# Crystals of three elements: longitudinal speed of sound, band gap and elastic constant C11

For 6 crystals of three elements, longitudinal speed of sound, band gap and elastic constant C11 were calculated with LDA using VASP. The results are tabulated below.

| crystal | longitudinal speed of sound (km/s) | band gap (eV) | C11 (GPa) |
|---|---|---|---|
| MgSn2Br6 (P-31m) | 3.365 | 1.5 | 48 |
| TiWO4 (I-4m2) | 6.868 | 0.0 | 717 |
| AlTlSe2 (I4/mcm) | 3.110 | 0.2 | 58 |
| YAlO3 (R-3) | 7.595 | 4.7 | 319 |
| MnCo2Si (Heusler) | 7.271 | 0.0 | 362 |
| TaSi2C3 (I-4m2) | 7.051 | 0.0 | 407 |

In most cases, the band gap decreases as the elastic constant C11 increases. The trend does not hold for YAlO3 and MgSn2Br6. With 319 GPa against 48 GPa, the elastic constant C11 of YAlO3 is higher, while its band gap, 4.7 eV against 1.5 eV, is larger. With LDA, calculated band gaps usually come out smaller than measured ones.